Calculated values of maximum gap near the Fermi level and defect formation energy for 13 aluminium interstitials are collected in the table. The calculations used PBEsol in VASP.

| crystal | crystal structure | defect | max. gap near the Fermi level (eV) | defect formation energy (eV) |
|---|---|---|---|---|
| AlGaIn2N4 | Pm | Al interstitial, cell of 33 atoms | 0.737 | 4.1 |
| Al4SiO8 | C2/m | Al interstitial, cell of 27 atoms | 1.673 | 3.2 |
| Al4GaAs5 | Imm2 | Al interstitial, cell of 31 atoms | 0.508 | 3.1 |
| AlCuSe2 | I-42d | Al interstitial, cell of 33 atoms | 0.373 | 2.8 |
| GaAlN2 | Cm | Al interstitial, cell of 37 atoms | 1.830 | 7.3 |
| AlGaO3 | R-3 | Al interstitial, cell of 41 atoms | 2.615 | 5.3 |
| Al3BN4 | P-42m | Al interstitial, +2.4% biaxial strain in the (001) plane, cell of 33 atoms | 1.523 | 4.2 |
| AlGaPN | Pmn2_1 | Al interstitial, cell of 33 atoms | 0.275 | 2.3 |
| GaAl3N4 | P3m1 | Al interstitial, cell of 33 atoms | 1.313 | 7.4 |
| Al10Sb5As4P | P1 | Al interstitial, cell of 41 atoms | 0.450 | 2.1 |
| AlIn3O6 | R3 | Al interstitial, cell of 41 atoms | 1.215 | 1.4 |
| MnZnAl4Te8 | C2 | Al interstitial, cell of 29 atoms | 0.264 | 1.5 |
| AlF3 | R-3c | Al interstitial, cell of 33 atoms | 3.902 | 21.3 |

At the top of the range, the Al interstitial in AlF3 reaches a defect formation energy of 21.3 eV. At the bottom stands the Al interstitial in AlIn3O6 with 1.4 eV. On the whole, the crystals with a larger maximum gap near the Fermi level are also those with a higher defect formation energy, with some exceptions. Compare the Al interstitial in AlIn3O6 with the Al interstitial in AlCuSe2: the Al interstitial in AlIn3O6 has the larger maximum gap near the Fermi level, 1.215 eV against 0.373 eV, and still its defect formation energy (1.4 eV) is lower than that of the Al interstitial in AlCuSe2 (2.8 eV).